Using UPET 0.3.1, the mean nearest-neighbour distance and maximum zone-centre phonon frequency without LO shift were calculated at the PET-OMAD-S+D3(BJ) level for 18 crystals that contain bismuth, and the values are summarised in the following table. The mean atomic mass given in the table is derived from the composition alone and is not a result of the calculations.

```
crystal      structure  mean nearest-neighbour distance (Å)  max. phonon at Γ, no LO shift (cm⁻¹)  mean atomic mass (u)
GaBiSeO6          P312                               1.8888                                 694.5                  50.4
Li2BiAsO6           R3                               1.9240                                 640.0                  39.4
BiPS4              I-4                               2.1842                                 526.6                  61.4
Mg3BiAs2P        P-6m2                               2.5525                                 424.1                  66.1
Zn3Bi2S2Cl8       C2/m                               2.5253                                 405.6                  64.1
AlInBiP             Pm                               2.5108                                 379.1                  95.4
AlGa3BiAs3        Amm2                               2.4612                                 330.7                  83.7
NaLi2Bi        Heusler                               2.9102                                 304.8                  61.5
CdSiBi2          I-42d                               2.7039                                 300.6                 139.6
SnBiSbS4         I-4m2                               2.7181                                 246.0                  82.5
Bi4Te3S3          C2/m                               2.8320                                 237.6                 131.5
Bi2TeSeS           R3m                               2.8594                                 225.8                 131.3
BiSb3Se6           R3m                               2.8184                                 210.6                 104.8
In5BiSb4           R3m                               2.7957                                 183.2                 127.0
BiSbTeSe2         C2/m                               2.8555                                 178.2                 123.3
BiSb5Te6Se3         Cm                               2.9538                                 172.4                 121.4
BiSbTe2Se          R3m                               2.9804                                 170.3                 133.0
Bi2TeSe           P3m1                               2.9803                                 160.4                 156.1
```

BiSbTe2Se shows the largest mean nearest-neighbour distance (2.9804 Å) and GaBiSeO6 the smallest (1.8888 Å). The mean nearest-neighbour distance broadly decreases as the maximum zone-centre phonon frequency without LO shift increases across the table. NaLi2Bi and In5BiSb4 depart from this pattern: with 304.8 cm⁻¹ against 183.2 cm⁻¹, NaLi2Bi has the higher maximum zone-centre phonon frequency without LO shift, yet its mean nearest-neighbour distance of 2.9102 Å is larger than the 2.7957 Å found for In5BiSb4.